## A look at effective electron mass and minimum direct gap in crystals that contain tin

For 9 crystals that contain tin, the effective electron mass and minimum direct gap shown below come from calculations with mBJ, run in VASP 6.6.1. Structural relaxation was done beforehand, with r2SCAN.

\begin{tabular}{lrrr}
\hline
crystal & structure & electron mass (mₑ) & minimum direct gap (eV) \\
\hline
SnSiO4 & P2\_1 & 0.747 & 4.65 \\
HfSn3O8 & C222 & 0.424 & 4.43 \\
MgGe2SnO7 & C2 & 0.412 & 4.75 \\
CdSiGeSnO7 & P1 & 0.404 & 4.50 \\
NiSnO3 & R3c & 0.364 & 2.29 \\
KScSn2O6 & Amm2 & 0.308 & 3.89 \\
BaSn2PbO6 & P4/mmm & 0.302 & 3.54 \\
Cd4SiSnO8 & P2/m & 0.294 & 2.62 \\
Si3Sn3N8 & R3 & 0.281 & 2.47 \\
\hline
\end{tabular}

As a rule, effective electron mass and minimum direct gap rise together in this table. Not every pair fits. With an effective electron mass of 0.364 mₑ, NiSnO3 is ahead of BaSn2PbO6 at 0.302 mₑ, but its minimum direct gap of 2.29 eV is smaller than the 3.54 eV of BaSn2PbO6. Looking at effective electron mass alone, SnSiO4 leads with 0.747 mₑ, and Si3Sn3N8 trails with 0.281 mₑ.